Table 1 gives calculated values of density and mean nearest-neighbour distance for 8 crystals of space group P6_3/mmc. The calculations used PET-OMat-S and were run in UPET 0.3.1. The column of mean atomic masses is derived from the formulas, not from the calculations.

```
crystal   mean atomic mass (u)  density (g/cm³)  mean nearest-neighbour distance (Å)
LuAlO3                      50              7.3                               1.9369
Ti2InC                      56              6.1                               2.3565
MnAlNi                      47              6.2                               2.4373
Fe                          56              8.9                               2.4385
BaNiS3                      58              4.4                               2.4918
Zr2GaFe3                    70              7.8                               2.6011
Pt2Sn3                     149             11.1                               2.7628
CsMgBr3                     79              3.8                               2.9420
```

Where the mean nearest-neighbour distance is larger, the mean atomic mass is usually higher as well. A counterexample is found in MnAlNi and LuAlO3. With 2.4373 Å against 1.9369 Å, MnAlNi has the larger mean nearest-neighbour distance. With 47 u against 50 u, its mean atomic mass is still lower than that of LuAlO3. Of the crystals listed, CsMgBr3 has the largest mean nearest-neighbour distance, at 2.9420 Å. The smallest mean nearest-neighbour distance belongs to LuAlO3, at 1.9369 Å.